For 8 magnesium-doped crystals that contain sulfur, the change in volume per atom, substitution energy and gap between filled and empty levels given here were computed with PBE, using VASP.

```json
[
  {"crystal": "CuAgS", "crystal structure": "Pnma", "defect": "Mg-doped, cell of 24 atoms", "change in volume (%)": 4.42, "substitution energy (eV)": -0.84, "gap between filled and empty levels (eV)": 0.0},
  {"crystal": "Cu2ZnSnS4", "crystal structure": "I-4", "defect": "Mg-doped, cell of 32 atoms", "change in volume (%)": 2.50, "substitution energy (eV)": -1.36, "gap between filled and empty levels (eV)": 0.0},
  {"crystal": "ZnCr2S4", "crystal structure": "spinel", "defect": "Mg-doped, cell of 28 atoms", "change in volume (%)": 1.23, "substitution energy (eV)": -1.11, "gap between filled and empty levels (eV)": 0.3},
  {"crystal": "Ag3SbS3", "crystal structure": "R3c", "defect": "Mg-doped, cell of 28 atoms", "change in volume (%)": -0.25, "substitution energy (eV)": -0.95, "gap between filled and empty levels (eV)": 0.0},
  {"crystal": "Zn2Cd3HgS6", "crystal structure": "Cm", "defect": "Mg-doped, cell of 36 atoms", "change in volume (%)": -0.72, "substitution energy (eV)": -1.62, "gap between filled and empty levels (eV)": 1.0},
  {"crystal": "NaNbS2", "crystal structure": "P6_3/mmc", "defect": "Mg-doped, cell of 32 atoms", "change in volume (%)": -0.86, "substitution energy (eV)": 1.20, "gap between filled and empty levels (eV)": 0.0},
  {"crystal": "ZnCd2S3", "crystal structure": "P3m1", "defect": "Mg-doped, cell of 24 atoms", "change in volume (%)": -1.10, "substitution energy (eV)": -1.61, "gap between filled and empty levels (eV)": 1.3},
  {"crystal": "NaYS2", "crystal structure": "R-3m", "defect": "Mg-doped, cell of 28 atoms", "change in volume (%)": -1.52, "substitution energy (eV)": 3.91, "gap between filled and empty levels (eV)": 0.0}
]
```

Sorting the table by substitution energy shows the gap between filled and empty levels changing in the opposite direction in most cases, if not in all. Compare Mg-doped ZnCr2S4 with Mg-doped Cu2ZnSnS4. The former has the higher substitution energy, −1.11 eV against −1.36 eV, but its gap between filled and empty levels is larger, 0.3 eV against 0.0 eV. Of the crystals in the table, Mg-doped NaYS2 has the highest substitution energy, at 3.91 eV, and Mg-doped Zn2Cd3HgS6 has the lowest, at −1.62 eV. A mean substitution energy of −1.43 eV is found for the 4 crystals that contain zinc, compared with 0.83 eV for all other entries.

These are neutral defects, and each energy refers to exchanging atoms with the pure elements.